Given: the ionisation energy, electron affinity and minimum direct gap of 10 films with (010) faces, as calculated with LAK in VASP. Before these calculations, the crystal structures were relaxed with PBEsol.

```
crystal          crystal structure    film  ionisation energy (eV)  electron affinity (eV)  minimum direct gap (eV)
ScAlN2(010)                   C2/m   4.5 Å                     3.9                   3.242                     0.74
PdSeS(010)                  P2_1/c   5.8 Å                     5.4                   4.621                     0.93
Al2GaInSb4(010)                 Cm   8.8 Å                     4.9                   3.875                     1.38
AgBi2S3Cl(010)              P2_1/m   4.0 Å                     5.6                   3.677                     1.95
HfO2(010)                   P2_1/c  10.3 Å                     3.9                   1.876                     2.02
AlIn2P3(010)                  Imm2  18.2 Å                     5.7                   3.863                     2.25
Ta2O5(010)                    Cmmm  13.0 Å                     5.9                   4.360                     2.59
ZrHfO4(010)                   Pmmn   5.4 Å                     5.0                   2.030                     2.94
Si3GeO8(010)                  Immm   9.0 Å                     8.2                   4.228                     3.95
PbF2(010)                     Pnma   3.9 Å                     7.1                   2.115                     5.02
```

The minimum direct gap ranges from 0.74 eV for ScAlN2(010) to 5.02 eV for PbF2(010). Crystals with a higher ionisation energy mostly have a larger minimum direct gap.

An exception: PdSeS(010) has a higher ionisation energy than HfO2(010) (5.4 eV against 3.9 eV), and still its minimum direct gap of 0.93 eV is smaller than that of HfO2(010), 2.02 eV. Split the table: 3 crystals contain aluminium, with a mean minimum direct gap of 1.46 eV. The others average 2.77 eV.